Crystals that contain aluminium: minimum direct gap, elastic constant C12 and Young's modulus

The table lists the minimum direct gap, elastic constant C12 and Young's modulus of 7 crystals that contain aluminium, calculated with LDA in SIESTA 5.4.2.

| crystal | structure | minimum direct gap (eV) | C12 (GPa) | Young's modulus (GPa) |
|---|---|---|---|---|
| RbAlO2 | Fd-3m | 3.4 | 94 | 110.7 |
| AlBN2 | P-4m2 | 3.0 | 37 | 469.8 |
| Al4Se3S | P3m1 | 2.2 | 27 | 48.2 |
| Al2AsP | P-4m2 | 1.3 | 33 | 111.1 |
| AlBAsN | R3m | 0.8 | 72 | 264.9 |
| AlBAs2 | P-4m2 | 0.7 | 26 | 157.2 |
| NaAlGe | half-Heusler | 0.4 | 22 | 90.8 |

As a tendency, the minimum direct gap increases with the elastic constant C12, so crystals with a higher elastic constant C12 mostly show a larger minimum direct gap. The tendency does not hold for AlBAsN and Al4Se3S. Although the elastic constant C12 of AlBAsN is higher (72 GPa against 27 GPa), its minimum direct gap is smaller (0.8 eV against 2.2 eV). Grouping the crystals shows that the 3 which contain arsenic reach a mean minimum direct gap of 0.9 eV, against 2.2 eV for the others. The minimum direct gap of RbAlO2, 3.4 eV, is the largest value in the table, and that of NaAlGe, 0.4 eV, is the smallest.